We calculated the change in volume per atom and maximum gap near the Fermi level of 12 point defects in crystals that contain silicon with r2SCAN, running VASP 6.6.1, and the values are set out in the table below.

| crystal | crystal structure | defect | change in volume (%) | max. gap near the Fermi level (eV) |
|---|---|---|---|---|
| SiGe5N8 | Pm | 10% Ce | 4.7 | 1.68 |
| Si5GeN8 | Cc | C-doped, cell of 28 atoms | 1.4 | 2.76 |
| NaSi2N3 | Cmc2_1 | 16.7% Cd | 1.3 | 2.72 |
| Mg4SiSnO8 | F-43m | Cd-doped, cell of 28 atoms | 3.3 | 2.83 |
| TiSiO4 | F-43m | V-doped, cell of 24 atoms | 3.5 | 2.95 |
| SiO2 | C2/c | N-doped, cell of 24 atoms | 1.9 | 3.96 |
| Si3Sn3N8 | P-6 | S-doped, cell of 28 atoms | 6.5 | 1.37 |
| SiGeSn2O8 | Imm2 | 25% Bi | 3.5 | 0.57 |
| SrGaSiH | P3m1 | Al-doped, cell of 36 atoms | 0.2 | 0.70 |
| Sc2Si2O7 | C2/m | La-doped, cell of 33 atoms | 2.8 | 5.09 |
| ScTaSi2O8 | I-4m2 | In-doped, cell of 36 atoms | 5.5 | 3.93 |
| Si5Ge7 | P3m1 | Sb-doped, cell of 36 atoms | 1.9 | 0.21 |

Of all the crystals listed, La-doped Sc2Si2O7 had the largest maximum gap near the Fermi level and Sb-doped Si5Ge7 the smallest. The values of the maximum gap near the Fermi level were scattered without a clear pattern when set against the change in volume per atom. Splitting the table into the 6 crystals that contain oxygen and the rest gave mean values of the maximum gap near the Fermi level of 3.22 eV and 1.57 eV, respectively.